Calculated effective hole mass, effective electron mass and band gap for single layers

This table covers effective hole mass, effective electron mass and band gap for 15 single layers. The numbers come from calculations. They were run in SIESTA with PBEsol.

| crystal | hole mass (mₑ) | electron mass (mₑ) | band gap (eV) |
|---|---|---|---|
| Bi2Te3 | 0.83 | 0.092 | 1.0 |
| ScSnSbTe4 | 0.20 | 0.197 | 0.7 |
| InI | 0.25 | 0.214 | 2.1 |
| YSnSbTe4 | 0.21 | 0.224 | 0.6 |
| LaSnSbTe4 | 0.25 | 0.261 | 0.7 |
| B2SeC | 0.26 | 0.435 | 0.6 |
| Hf2SnS6 | 0.39 | 0.436 | 0.9 |
| B2CS | 0.42 | 0.458 | 1.3 |
| B6Se2C3S | 0.34 | 0.473 | 1.0 |
| Ta2BiSbS4O4 | 0.34 | 0.547 | 2.2 |
| ZrSnS4 | 0.43 | 0.684 | 1.2 |
| PtTeSe | 0.91 | 0.922 | 0.9 |
| Pt2Te2SeS | 1.32 | 1.364 | 0.8 |
| Al2GaIn3O6 | 0.98 | 1.442 | 0.9 |
| Pt4Te4Se3S | 1.09 | 1.942 | 0.9 |

There is a trend here. Where the effective electron mass is larger, the effective hole mass is mostly larger as well. An exception is B2SeC compared with Bi2Te3. Its effective electron mass is larger: 0.435 mₑ versus 0.092 mₑ. Its effective hole mass is smaller: 0.26 mₑ versus 0.83 mₑ.